# Crystals that contain niobium: densities

Calculations with PBEsol+D4 in GPAW 26.7.0 gave the densities of 12 crystals that contain niobium. The table shows the results. Unlike the other columns, the mean atomic mass is not computed. It is fixed by the formula.

```
crystal,structure,mean atomic mass (u),density (g/cm³)
NbB2,P6/mmm,38.18,7.1
SrNbO3,cubic perovskite,45.70,5.9
NbC,rock salt,52.46,8.0
Ti3Nb,Cu3Au type,59.13,5.9
TiNb,Cmmm,70.39,7.0
NbRu,CsCl type,96.99,10.5
NbRu,Cmmm,96.99,10.6
NbRh,P4/mmm,97.91,10.7
Nb3In,Pm-3n,98.38,9.1
NbRu3,Cu3Au type,99.03,11.7
Nb3Sn,Pm-3n,99.36,9.2
NbW,Cmmm,138.37,14.2
```

A mean density of 10.9 g/cm³ holds for the 3 crystals that contain ruthenium. The other crystals have a mean density of 8.6 g/cm³. Crystals with a higher density mostly have a higher mean atomic mass as well. NbRh and Nb3Sn go against this trend. NbRh has the higher density of the two, 10.7 g/cm³ against 9.2 g/cm³. Yet its mean atomic mass is lower: 97.91 u against 99.36 u. The atoms of Nb3Sn are heavier than those of NbRh. They also take up more room, 17.8 Å³ per atom against 15.1 Å³. This is why Nb3Sn is still the less dense crystal. This is not the only exception. For NbB2 and Ti3Nb, the density is 7.1 g/cm³ and 5.9 g/cm³, so NbB2 has the higher density. The mean atomic mass is 38.18 u for NbB2 and 59.13 u for Ti3Nb, so the mean atomic mass of NbB2 is lower. The volume per atom of Ti3Nb is 16.7 Å³, against 8.9 Å³ for NbB2. This explains why Ti3Nb is the less dense of the two, even with its heavier atoms.